# Minimum optical phonon frequency, Young's modulus and mean nearest-neighbour distance of crystals that contain cadmium

For 7 crystals that contain cadmium, we calculated the minimum optical phonon frequency, Young's modulus and mean nearest-neighbour distance using PET-MAD-S 1.6 as implemented in UPET, and the results are collected here.

| crystal | min. optical phonon at Γ (cm⁻¹) | Young's modulus (GPa) | mean nearest-neighbour distance (Å) |
|---|---|---|---|
| Cd4TeSe2S (Pm) | 25.72 | 37.11 | 2.62 |
| Cd6TeSe5 (Cm) | 25.82 | 38.81 | 2.67 |
| Zn2Cd4Te5Se (Pmm2) | 28.50 | 45.20 | 2.71 |
| MgZn2Cd3S6 (P3m1) | 28.39 | 54.83 | 2.42 |
| Zn3Cd2SeS4 (I-4m2) | 29.87 | 61.77 | 2.42 |
| BaCaCd2Si2 (Pmm2) | 60.71 | 63.81 | 2.86 |
| CdIrSi3 (I4mm) | 106.18 | 99.59 | 2.51 |

Across these crystals, the Young's modulus gives little guide to the mean nearest-neighbour distance.